## Computed lattice parameter a and minimum optical phonon frequency for a set of crystals of space group I4_1md

This table lists 7 crystals of space group I4_1md together with their lattice parameter a and minimum optical phonon frequency, each computed with rev-vdW-DF2 as implemented in CP2K.

\begin{tabular}{lrr}
\hline
crystal & a (Å) & min. optical phonon at Γ (cm⁻¹) \\
\hline
NbAs & 3.4870 & 144 \\
TaP & 3.3309 & 139 \\
TaAs & 3.4624 & 121 \\
MoAs & 3.3765 & 120 \\
WP & 3.2309 & 112 \\
WAs & 3.3804 & 99 \\
LaIrP & 4.1712 & 84 \\
\hline
\end{tabular}

The lattice parameter a and the minimum optical phonon frequency do not appear to be related in any systematic way here. Of the crystals considered, LaIrP has the largest lattice parameter a, at 4.1712 Å, whereas WP has the smallest, at 3.2309 Å.